A table of films with (001) faces with their electron affinity and minimum direct gap

The table covers 10 films with (001) faces. Its columns give the electron affinity and minimum direct gap, computed with SCAN in VASP. The geometries come from an earlier relaxation with r2SCAN.

```
crystal      crystal structure    film  electron affinity (eV)  minimum direct gap (eV)
BiPO4(001)                Cmcm  14.4 Å                   3.363                      4.2
SiGeO4(001)                 C2  19.0 Å                   4.817                      3.6
Ta2O5(001)                C2/c   5.4 Å                   4.748                      3.2
NaIO4(001)              I4_1/a   5.9 Å                   5.716                      2.9
ZrTiO4(001)               P2_1  15.3 Å                   1.250                      2.8
MgC2(001)               I4/mmm  14.1 Å                   4.567                      2.7
GeO2(001)             P4_12_12  10.8 Å                   5.649                      2.7
NaSbO2(001)               C2/c   8.7 Å                   2.642                      2.4
PbSe(001)            rock salt   9.3 Å                   3.687                      1.0
PbO2(001)               rutile   5.1 Å                   6.216                      0.6
```

BiPO4(001) has the largest minimum direct gap in the table, at 4.2 eV. PbO2(001) has the smallest minimum direct gap, at 0.6 eV. Do not look for a pattern between minimum direct gap and electron affinity here. The table shows none.